### Crystals that contain lead: density and volume per atom

For 9 crystals that contain lead we now have density and volume per atom, calculated at the r2SCAN level in VASP 6.6.1. They are all in the table.

```
crystal	structure	density (g/cm³)	volume per atom (Å³)
Si5PbC6	P31m	5.1	11.386
Ca2ZrPbO6	Fm-3m	5.5	14.310
La2HfPbO6	P4/mmm	8.2	15.330
SrPb3O4	Pm-3m	9.1	17.607
Nb3Pb	Cu3Au type	10.5	19.153
LaCoPb2	Cmcm	10.1	25.281
ZnCdPb2As4	I-4	6.5	28.300
Pb8TeSe3S4	Pm	7.8	28.677
Si3Sn4Pb	Pmm2	5.4	29.565
```

The density of Nb3Pb is highest in the table at 10.5 g/cm³, while that of Si5PbC6 is lowest at 5.1 g/cm³. We see no clear connection between volume per atom and density for these crystals. The density follows from two numbers: mean atomic mass in u divided by volume per atom in Å³, times 1.6605 for g/cm³.